### Calculated minimum optical phonon frequency and minimum direct gap of crystals of two elements

The table below gives calculated minimum optical phonon frequency and minimum direct gap for 8 crystals of two elements, obtained with PBE+D3(BJ) as implemented in Quantum ESPRESSO 7.5.

| crystal | min. optical phonon at Γ (cm⁻¹) | minimum direct gap (eV) |
|---|---|---|
| MgF2 (CdI2 type) | 316.14 | 6.8 |
| CdF2 (fluorite) | 208.72 | 3.5 |
| InTe (R3m) | 32.97 | 0.2 |
| Li2O (antifluorite) | 479.40 | 5.7 |
| CdBr2 (P6_3mc) | 20.31 | 2.8 |
| SiSe2 (Ibam) | 55.83 | 1.8 |
| CaF2 (fluorite) | 244.32 | 7.5 |
| BaO2 (I4/mmm) | 152.74 | 2.3 |

The largest minimum direct gap in the table belongs to CaF2 (7.5 eV), and the smallest to InTe (0.2 eV). Sorting the table by minimum optical phonon frequency shows that the minimum direct gap is mostly larger where the minimum optical phonon frequency is higher, though not in every case. One counter-example is Li2O, whose minimum optical phonon frequency of 479.40 cm⁻¹ is higher than the 244.32 cm⁻¹ of CaF2. Even so, its minimum direct gap is smaller, at 5.7 eV compared with 7.5 eV. SiSe2 is a further exception: its minimum optical phonon frequency of 55.83 cm⁻¹ is higher than the 20.31 cm⁻¹ of CdBr2, yet its minimum direct gap of 1.8 eV is smaller than that of CdBr2 (2.8 eV).